For 6 films that contain lithium, we worked out the ionisation energy, electron affinity and band gap. The method was LDA, and the program was Quantum ESPRESSO. The table shows the values. The crystal structures were relaxed with PBE before these calculations.

| crystal | crystal structure | film | ionisation energy (eV) | electron affinity (eV) | band gap (eV) |
|---|---|---|---|---|---|
| LiCl(10-10) | wurtzite | 6.8 Å | 7.76 | 2.2 | 5.61 |
| Li4SeS(11-20) | R-3m | 8.3 Å | 5.47 | 2.3 | 3.14 |
| LiBC5(010) | – | 12 Å, C at the surface | 5.46 | 5.2 | 0.21 |
| Li2CO3(001) | C2/c | 11.5 Å | 6.37 | 1.4 | 5.01 |
| LiBeAs(100) | P4/nmm | 7.5 Å | 4.35 | 3.1 | 1.26 |
| LiNbO3(11-20) | R3c | 10.4 Å | 6.99 | 3.9 | 3.09 |

In most cases, a larger electron affinity goes with a smaller band gap. There may be exceptions. The trend does not hold for LiCl(10-10) and Li2CO3(001). LiCl(10-10) has an electron affinity of 2.2 eV and Li2CO3(001) one of 1.4 eV. Still, the band gap of LiCl(10-10) is larger: 5.61 eV against 5.01 eV. The band gap is largest for LiCl(10-10), at 5.61 eV. It is smallest for LiBC5(010), at 0.21 eV.